The band gap and formation energy of 13 crystals that contain chlorine were computed in Quantum ESPRESSO 7.5 at the rev-vdW-DF2 level and are listed here. No calculation enters the mean atomic mass, which the formula alone fixes.

```
crystal	structure	mean atomic mass (u)	band gap (eV)	formation energy (eV/atom)
Ga2PCl	P3m1	51.5	0.000	-0.33
Sb2PCl	P3m1	77.5	0.000	-0.14
CdSnPCl	P3m1	74.4	0.000	-0.21
TlAuAsCl	P3m1	127.9	0.000	-0.14
BiTeCl	P6_3mc	124.0	1.171	-0.66
KInBrCl	Amm2	67.3	1.633	-1.45
LaTeCl	P6_3mc	100.7	2.147	-1.96
ZnGeCl6	C2	43.8	2.175	-1.02
HgCl	I4/mmm	118.0	2.248	-0.64
Cd3Br4Cl2	P-1	80.9	2.640	-1.13
SnCl2	Pnma	63.2	3.074	-1.20
BaCSNCl	P2_1/m	46.2	3.953	-1.26
BeCl2	Ibam	26.6	6.338	-1.60
```

Crystals with a higher formation energy mostly have a smaller band gap. The tendency fails for SnCl2 and LaTeCl. Although SnCl2 has the higher formation energy, -1.20 eV/atom against -1.96 eV/atom, its band gap of 3.074 eV is larger than the 2.147 eV of LaTeCl. Averaged over the 3 crystals that contain phosphorus, the formation energy is -0.23 eV/atom, against -1.11 eV/atom for the rest.